The volume per atom and density of states near the Fermi level listed here for 7 crystals that contain barium are calculated values (PBEsol, GPAW).

| crystal | volume per atom (Å³) | DOS within 0.2 eV of the Fermi level (states/eV per atom) |
|---|---|---|
| BaZnGaPt (R3m) | 23.952 | 0.507 |
| Ba2ZrSnSe6 (P4/mmm) | 28.786 | 0.400 |
| Ba2CuWO6 (I4/mmm) | 13.330 | 0.259 |
| BaMnCu2 (P4/mmm) | 19.018 | 0.664 |
| BaGa4Sn (P3m1) | 23.482 | 0.392 |
| BaNb2SnO6 (P4/mmm) | 13.234 | 0.304 |
| Ba3LaAs2 (Immm) | 33.968 | 0.854 |

A larger volume per atom generally goes with a higher density of states near the Fermi level here, though not in every case. An exception: Ba2ZrSnSe6 has a larger volume per atom than BaMnCu2 (28.786 Å³ against 19.018 Å³), yet its density of states near the Fermi level is lower (0.400 states/eV per atom against 0.664 states/eV per atom). No crystal in the table exceeds Ba3LaAs2 in volume per atom (33.968 Å³), and none falls below BaNb2SnO6 (13.234 Å³).